**C/a ratio and minimum direct gap of crystals that contain molybdenum**

Below are 6 crystals that contain molybdenum. The c/a ratio and minimum direct gap shown for them are PBEsol results from the unnamed code. The mean atomic mass is given by the composition. The calculations do not produce it.

```
crystal                 c/a  mean atomic mass (u)  minimum direct gap (eV)
MoS2 (2H-MoS2 type)   3.766                  53.4                      1.8
MoS2 (P6_3/mmc)       3.766                  53.4                      1.8
MoS2 (3R-MoS2 type)   5.571                  53.4                      1.9
MoSe2 (2H-MoS2 type)  3.825                  84.6                      1.5
MoTe2 (P6_3/mmc)      3.882                 117.0                      0.8
MoTe2 (2H-MoS2 type)  3.882                 117.0                      0.8
```

Go down a group with one element: MoS2 (2H-MoS2 type) 1.8 eV, MoSe2 1.5 eV, MoTe2 (2H-MoS2 type) 0.8 eV. The minimum direct gap falls steadily along the way. Put the mean atomic mass next to the minimum direct gap. Where the mean atomic mass is higher, the minimum direct gap is mostly smaller. Look at the 3 crystals that contain sulfur. On average their minimum direct gap is 1.8 eV. For the rest it is 1.0 eV.